## A table of formation energy, longitudinal speed of sound and transverse speed of sound for crystals that contain indium

Here we collect the formation energy, longitudinal speed of sound and transverse speed of sound of 13 crystals that contain indium. Every value was calculated with PBEsol, using VASP 6.6.1.

| crystal | structure | formation energy (eV/atom) | longitudinal speed of sound (km/s) | transverse speed of sound (km/s) |
|---|---|---|---|---|
| Al5InN6 | P4/mmm | -1.0200 | 9.659 | 5.9 |
| GaInCu2O4 | P-3m1 | -1.2484 | 5.669 | 2.6 |
| AlIn2AsN2 | Imm2 | -0.2759 | 5.445 | 2.9 |
| AlIn4P5 | R3m | -0.2602 | 5.147 | 2.8 |
| Ga3In2As2P3 | R3m | -0.2585 | 4.976 | 2.8 |
| LiInS2 | I4_1/amd | -0.8943 | 4.949 | 3.0 |
| In4SbAsP2 | P-4m2 | -0.1355 | 4.154 | 2.2 |
| In3SbAs2 | Imm2 | -0.1433 | 3.838 | 2.1 |
| ZnIn2Se2S2 | Cmm2 | -0.5956 | 3.771 | 2.1 |
| AlIn3Sb4 | P-43m | -0.0772 | 3.701 | 2.0 |
| In4Pt | Im-3m | -0.0946 | 3.581 | 1.9 |
| GaIn5Sb6 | P3m1 | -0.0581 | 3.533 | 1.9 |
| InTlAg2I4 | I422 | -0.5026 | 2.285 | 1.2 |

Of all the crystals in the table, Al5InN6 has the highest transverse speed of sound at 5.9 km/s, while InTlAg2I4 has the lowest transverse speed of sound at 1.2 km/s. On the whole, crystals with a higher longitudinal speed of sound also have a higher transverse speed of sound, though not every pair follows this.

Not every crystal fits, though. GaInCu2O4 has a higher longitudinal speed of sound than LiInS2 (5.669 km/s against 4.949 km/s), yet a lower transverse speed of sound (2.6 km/s against 3.0 km/s). Taking the 4 crystals that contain aluminium on their own, their transverse speed of sound averages 3.4 km/s. For the remaining crystals the mean is 2.2 km/s.